Listed here are 9 films with (10-10) faces with their surface energy and mean nearest-neighbour distance, all calculated at the MACE-MPA-0 level using MACE.

\begin{tabular}{lrrrr}
\hline
crystal & crystal structure & film & surface energy (J/m²) & mean nearest-neighbour distance (Å) \\
\hline
MgZnSe2(10-10) & R-3m & 5.5 Å & 0.292 & 2.443 \\
CoPd(10-10) & NiAs type & 6.9 Å & 1.476 & 2.533 \\
NiAs(10-10) & NiAs type & 15.6 Å & 0.791 & 2.427 \\
Al2Si(10-10) & CdI2 type & 7.4 Å & 0.729 & 2.627 \\
AlNi(10-10) & R-3m & 5.5 Å & 1.625 & 2.407 \\
InAs(10-10) & wurtzite & 7.6 Å & 0.423 & 2.636 \\
TiO(10-10) & P-62m & 16.0 Å & 1.141 & 2.003 \\
MgZn5O6(10-10) & P31m & 9.9 Å & 0.926 & 1.956 \\
Ti2CrN3(10-10) & P-3m1 & 5.1 Å & 2.378 & 1.914 \\
\hline
\end{tabular}

Ti2CrN3(10-10) has the highest surface energy in the table (2.378 J/m²), and MgZnSe2(10-10) the lowest surface energy (0.292 J/m²). In most cases a crystal with a higher surface energy has a smaller mean nearest-neighbour distance.

The tendency does not hold for CoPd(10-10) against NiAs(10-10): the surface energy is higher for CoPd(10-10) (1.476 J/m² against 0.791 J/m²), whereas its mean nearest-neighbour distance is larger (2.533 Å against 2.427 Å). Al2Si(10-10) and MgZnSe2(10-10) go against the tendency too. Although the surface energy of Al2Si(10-10) (0.729 J/m²) is higher than that of MgZnSe2(10-10) (0.292 J/m²), the mean nearest-neighbour distance of Al2Si(10-10) (2.627 Å) is larger than that of MgZnSe2(10-10) (2.443 Å).